The table below lists 6 crystals that contain tin with their Poisson's ratio, band gap and longitudinal speed of sound, all calculated with r2SCAN in the unnamed plane-wave code.

```
crystal            Poisson's ratio  band gap (eV)  longitudinal speed of sound (km/s)
Cu3Ag3Sn2 (P-6m2)             0.35            0.0                                 3.9
Ac2ZnSn (Heusler)             0.33            0.0                                 2.9
CoIr2Sn3 (Cmmm)               0.28            0.0                                 4.8
MgSnO3 (R-3)                  0.28            3.5                                 7.0
MoSn2 (P6_222)                0.25            0.3                                 5.1
Si3Sn (P3m1)                  0.22            0.2                                 6.4
```

There is a tendency for the band gap to be larger where the longitudinal speed of sound is higher. Si3Sn has a higher longitudinal speed of sound than MoSn2 (6.4 km/s vs. 5.1 km/s), yet the band gap of Si3Sn is smaller: 0.2 eV vs. 0.3 eV.